This entry collects substitution energy, distance to the site's neighbours, change in volume per atom and density of states near the Fermi level for 7 point defects in crystals that contain oxygen. The values come from PBEsol calculations carried out in the unnamed plane-wave code.

```json
[
  {"crystal": "PbO2", "crystal structure": "Pnma", "defect": "Ga-doped, cell of 24 atoms", "substitution energy (eV)": -0.17, "mean distance to neighbours (Å)": 2.1586, "change in volume (%)": -1.76, "DOS within 0.4 eV of the Fermi level (states/eV per atom)": 0.7},
  {"crystal": "SrCaRu2O6", "crystal structure": "Amm2", "defect": "H-doped, cell of 30 atoms", "substitution energy (eV)": 2.87, "mean distance to neighbours (Å)": 1.8200, "change in volume (%)": -0.52, "DOS within 0.4 eV of the Fermi level (states/eV per atom)": 0.7},
  {"crystal": "Ba2CuO3", "crystal structure": "Immm", "defect": "N-doped, cell of 30 atoms", "substitution energy (eV)": 4.15, "mean distance to neighbours (Å)": 1.9701, "change in volume (%)": 0.35, "DOS within 0.4 eV of the Fermi level (states/eV per atom)": 0.2},
  {"crystal": "CaCuO2", "crystal structure": "P4/mmm", "defect": "N-doped, cell of 32 atoms", "substitution energy (eV)": 4.36, "mean distance to neighbours (Å)": 1.8533, "change in volume (%)": 0.36, "DOS within 0.4 eV of the Fermi level (states/eV per atom)": 0.3},
  {"crystal": "Zr3O", "crystal structure": "P6_322", "defect": "F-doped, cell of 24 atoms", "substitution energy (eV)": 2.06, "mean distance to neighbours (Å)": 2.3334, "change in volume (%)": 0.81, "DOS within 0.4 eV of the Fermi level (states/eV per atom)": 0.7},
  {"crystal": "RuO2", "crystal structure": "P4_2/mnm", "defect": "S-doped, cell of 24 atoms", "substitution energy (eV)": 2.40, "mean distance to neighbours (Å)": 2.1327, "change in volume (%)": 3.76, "DOS within 0.4 eV of the Fermi level (states/eV per atom)": 0.6},
  {"crystal": "IrO2", "crystal structure": "P4_2/mnm", "defect": "Sr-doped, cell of 24 atoms", "substitution energy (eV)": -1.75, "mean distance to neighbours (Å)": 2.2599, "change in volume (%)": 5.60, "DOS within 0.4 eV of the Fermi level (states/eV per atom)": 0.5}
]
```

Where the distance to the site's neighbours is larger, the substitution energy is usually lower, although the relation is not strict. The tendency does not hold for N-doped Ba2CuO3 and H-doped SrCaRu2O6. Although N-doped Ba2CuO3 has a larger distance to the site's neighbours (1.9701 Å, against 1.8200 Å for H-doped SrCaRu2O6), its substitution energy of 4.15 eV is higher than the 2.87 eV of H-doped SrCaRu2O6. The largest distance to the site's neighbours here belongs to F-doped Zr3O (2.3334 Å), and the smallest to H-doped SrCaRu2O6 (1.8200 Å). The defects are neutral, and their energies are for atoms exchanged with the pure elements.